Volume per atom and density of crystals of two elements

For 10 crystals of two elements, the table gives the volume per atom and density as calculated with BLYP using VASP. The mean atomic mass is not a calculated result but follows from the formula.

```
crystal               volume per atom (Å³)  density (g/cm³)  mean atomic mass (u)
AgRh (WC type)                        16.9             10.4                   105
SnSe (rock salt)                      30.1              5.5                    99
TaN (rock salt)                       11.2             14.4                    97
TaN (P-62m)                           12.0             13.5                    97
In2O3 (R-3c)                          13.7              6.7                    56
AlNi3 (Cu3Au type)                    11.8              7.1                    51
NiSi (P2_13)                          12.2              5.9                    43
TiAl (CsCl type)                      16.7              3.7                    37
Li2Se (antifluorite)                  18.7              2.8                    31
AlP (CsCl type)                       16.5              2.9                    29
```

As a rule, the density is lower where the volume per atom is larger, with some exceptions. Compared with NiSi, AgRh has the larger volume per atom (16.9 Å³ against 12.2 Å³) and still the higher density (10.4 g/cm³ against 5.9 g/cm³). AgRh is denser than NiSi although its volume per atom is larger. The reason is the higher mean atomic mass, 105 u against 43 u, since density is the mean atomic mass divided by the volume per atom.